# Mean nearest-neighbour distance, lattice parameter b and density of states near the Fermi level of crystals of space group Pmma

We calculated the mean nearest-neighbour distance, lattice parameter b and density of states near the Fermi level of 7 crystals of space group Pmma with optB88-vdW, using VASP. The results are summarized in the table.

```
crystal  mean nearest-neighbour distance (Å)  b (Å)  DOS within 0.2 eV of the Fermi level (states/eV per atom)
IrW                                   2.7420   2.79                                                      0.648
IrMo                                  2.7317   2.78                                                      0.705
NiW                                   2.6137   2.66                                                      0.780
NiMo                                  2.6017   2.63                                                      0.928
CoMo                                  2.5908   2.64                                                      0.950
VPt                                   2.6810   2.70                                                      1.060
RuMo                                  2.6970   2.82                                                      1.266
```

As a rule, the mean nearest-neighbour distance is larger where the lattice parameter b is larger, though the trend is not strict. One exception is CoMo. Its lattice parameter b of 2.64 Å is larger than the 2.63 Å of NiMo, but its mean nearest-neighbour distance, 2.5908 Å, is smaller than that of NiMo, 2.6017 Å. The largest lattice parameter b in the table belongs to RuMo, at 2.82 Å, and the smallest to NiMo, at 2.63 Å.